## Table of electron affinity, ionisation energy and band gap: sheets that contain bromine

This memo covers 10 sheets that contain bromine. Their electron affinity, ionisation energy and band gap were calculated with GPAW using LDA, and the results are tabulated below. Structural relaxation was carried out separately, with PBE+D3(BJ), prior to these calculations.

```
crystal,form,electron affinity (eV),ionisation energy (eV),band gap (eV)
InBr3,single layer,4.32,7.10,2.78
AgSbBr4,2 layers,4.98,6.24,1.26
BiBr3,2 layers,4.29,6.98,2.69
GaAgBr4,2 layers,5.15,6.22,1.07
YBr3,3 layers,3.95,7.44,3.50
NbIBrO,2 layers,4.76,5.42,0.65
MgZnBr4,single layer,3.82,7.40,3.58
Nb3Br8,2 layers,4.53,4.76,0.23
AuBr,5 layers,4.13,5.52,1.39
NiBr2,2 layers,5.63,5.96,0.33
```

MgZnBr4 shows the largest band gap in the table, at 3.58 eV, whilst Nb3Br8 shows the smallest, at 0.23 eV. There is a general tendency for the ionisation energy to be higher where the band gap is larger. This does not hold for every pair. AuBr has the larger band gap (1.39 eV against 1.07 eV for GaAgBr4), yet its ionisation energy is lower: 5.52 eV against 6.22 eV.